Computed band gap and energy above the bulk of selected sheets that contain oxygen

This table holds calculated band gap and energy above the bulk for 13 sheets that contain oxygen. The calculations were done in the unnamed code at the r2SCAN+D3(BJ) level.

```
crystal              form  band gap (eV)  energy above the bulk (J/m²)
Cu2Bi2SeSO2      2 layers           0.00                          2.59
NaTiWO4          2 layers           0.00                          0.66
ZnH2O2           2 layers           2.99                          0.66
Bi2S2O           2 layers           0.90                          0.62
AgNO2            3 layers           1.13                          0.62
HfW2O8           2 layers           4.29                          0.56
CdSn5O6      single layer           1.80                          0.55
V2O5         single layer           2.52                          0.47
LiHO             5 layers           4.62                          0.47
WMoO4            2 layers           1.05                          0.45
CuSnO2           4 layers           0.00                          0.34
Ca2CuBr2O2       2 layers           0.00                          0.33
NbBr2O       single layer           1.14                          0.24
```

The band gap does not follow the energy above the bulk in any clear way here. Averaged over the 3 crystals that contain copper, the energy above the bulk is 1.09 J/m². The remaining crystals give a mean of 0.53 J/m².